Point defects in crystals that contain phosphorus: maximum gap near the Fermi level, maximum shift of a host atom and outward shift of the neighbours

Below are 8 point defects in crystals that contain phosphorus. For each one the maximum gap near the Fermi level, maximum shift of a host atom and outward shift of the neighbours were calculated with PBEsol, using Quantum ESPRESSO 7.5.

```
crystal,crystal structure,defect,max. gap near the Fermi level (eV),max. shift of a host atom (Å),mean outward shift of neighbours (Å)
In2AsP,P3m1,"P vacancy, cell of 35 atoms",0.22,0.753,-0.3
Al4Ga2As5P,P3m1,"As-on-Ga antisite (site 1 of 2), cell of 36 atoms",0.27,0.206,0.1
Al4SbAs2P,Pm,"Al vacancy (next to 3 As and 1 Sb), cell of 31 atoms",0.36,0.814,-0.3
GaInP2,R3m,"Ga vacancy, cell of 27 atoms",0.43,2.204,-0.7
Al5GaP6,Pm,"P vacancy (site 6 of 6), cell of 23 atoms",0.52,0.417,-0.2
Al2AsP,R3m,"Al-on-P antisite, +4.5% biaxial strain in the (0001) plane, cell of 28 atoms",0.54,0.241,0.2
Al3Ga2P5,Imm2,"P-on-Ga antisite, cell of 30 atoms",0.84,0.034,0.0
Ga5InP6,Pmm2,"Ga vacancy (site 2 of 3), cell of 23 atoms",0.98,0.245,-0.2
```

As a rule, the outward shift of the neighbours is smaller in the crystals whose maximum shift of a host atom is larger. The rule is not strict. The trend fails for the Al-on-P antisite in Al2AsP and the P-on-Ga antisite in Al3Ga2P5. Their maximum shift of a host atom values are 0.241 Å and 0.034 Å. Their outward shift of the neighbours values are 0.2 Å and 0.0 Å. The outward shift of the neighbours of the Al-on-P antisite in Al2AsP is larger, although its maximum shift of a host atom is larger. The maximum shift of a host atom ranges from 0.034 Å for the P-on-Ga antisite in Al3Ga2P5 to 2.204 Å for the Ga vacancy in GaInP2.